Volume per atom and formation energy for a set of crystals of three elements

Calculations with r2SCAN, carried out in the unnamed code, yielded the volume per atom and formation energy of the 12 crystals of three elements shown in the table. No calculation is involved in the mean atomic mass, which is given by the formula of each crystal.

\begin{tabular}{lrrr}
\hline
crystal & volume per atom (Å³) & formation energy (eV/atom) & mean atomic mass (u) \\
\hline
CuPb2H6 (I4/mmm) & 10.9 & 0.39 & 53.8 \\
Si2Ge3Sn (Cm) & 23.6 & 0.06 & 65.5 \\
In2Ni3Sb (P6/mmm) & 17.0 & -0.17 & 87.9 \\
Ag5SbS4 (Cmc2\_1) & 21.3 & -0.20 & 78.9 \\
Cu3AsS4 (P-43m) & 18.2 & -0.29 & 49.2 \\
Al2NiCu (Heusler) & 12.3 & -0.47 & 44.1 \\
Ga2CO (R3m) & 12.3 & -0.58 & 41.9 \\
Hf2TaN (Cmmm) & 16.2 & -0.85 & 138.0 \\
La3Pt3As4 (I-43d) & 22.6 & -1.17 & 130.2 \\
ZrNb3N4 (I4/mmm) & 11.0 & -1.31 & 53.2 \\
IrWO4 (I4\_1md) & 11.1 & -1.52 & 73.3 \\
TiSiO4 (P6\_3mc) & 20.5 & -3.09 & 23.3 \\
\hline
\end{tabular}

Among the crystals listed, CuPb2H6 has the highest formation energy, at 0.39 eV/atom, and TiSiO4 the lowest, at −3.09 eV/atom. No clear relation between the formation energy and the mean atomic mass is apparent in this table. For the 3 crystals that contain oxygen, the mean formation energy amounts to −1.73 eV/atom. For all others it is −0.45 eV/atom.